We calculated the maximum atomic spin moments for 7 crystals that contain cobalt and collected the results in the table below. The method was LDA (VWN), and the program was FLEUR. The structures used here came from an earlier relaxation with r2SCAN. Unlike the other columns, the mean atomic mass needed no calculation. We worked it out from the formula.

| crystal | structure | mean atomic mass (u) | max. spin moment of an atom (μB) |
|---|---|---|---|
| CoPt3 | Cu3Au type | 161.04 | 1.914 |
| CoNiPt2 | P4/mmm | 126.95 | 1.891 |
| Co3Au3Sn2 | R-3m | 125.64 | 1.667 |
| Ti2Co3Pt3 | R-3m | 107.22 | 1.053 |
| Co6NiPt | Pmm2 | 75.92 | 1.726 |
| Co2Ni5Pt | I4/mmm | 75.80 | 1.720 |
| TiCo2Ge | Heusler | 59.59 | 0.810 |

Of all the crystals, CoPt3 had the largest maximum atomic spin moment (1.914 μB), while TiCo2Ge had the smallest (0.810 μB). Next we compared the mean atomic mass with the maximum atomic spin moment. Crystals with a higher mean atomic mass mostly had a larger maximum atomic spin moment as well, though not in every case. Not all crystals followed this. Compared with Co6NiPt, Co3Au3Sn2 had a higher mean atomic mass, 125.64 u against 75.92 u, and still a smaller maximum atomic spin moment, 1.667 μB against 1.726 μB. Averaged over the 3 crystals that contain nickel, the maximum atomic spin moment was 1.779 μB. Averaged over the others, it was 1.361 μB.